# Data brief on crystals that contain lithium: band gaps

For 11 crystals that contain lithium, I give the band gaps below. These are calculated values, obtained with optB88-vdW as implemented in VASP. I used structures that had already been relaxed with r2SCAN. The column for mean atomic mass is derived from each formula, not computed.

```
crystal      structure  band gap (eV)  mean atomic mass (u)
LiSbSe2       I4_1/amd            0.0                  71.7
LiSbSe2           Cmme            0.0                  71.7
LiSbSe2         P4/mmm            0.0                  71.7
Li2In2SeS3          C2            2.0                  52.3
Li2CuPS4           I-4            2.1                  29.6
Li2GaInS4          I-4            2.5                  40.8
Li2AlInSeS3         P1            2.6                  41.4
K2LiSbCl6        Fm-3m            3.0                  42.0
Li2SbAsO6           R3            3.4                  30.7
LiH2N              I-4            3.4                   5.7
Li2Al2SeS3          C2            3.4                  30.4
```

Mean band gap: 1.3 eV for the 6 crystals that contain selenium, 2.9 eV for all others. The band gap and the mean atomic mass tend to move in opposite directions in this table. K2LiSbCl6 and Li2CuPS4 do not fit the tendency. With 3.0 eV against 2.1 eV, K2LiSbCl6 has the larger band gap, while its mean atomic mass of 42.0 u is higher than the 29.6 u of Li2CuPS4. A calculation like this cannot tell me whether all of these crystals can be made. Some of them are known only on paper.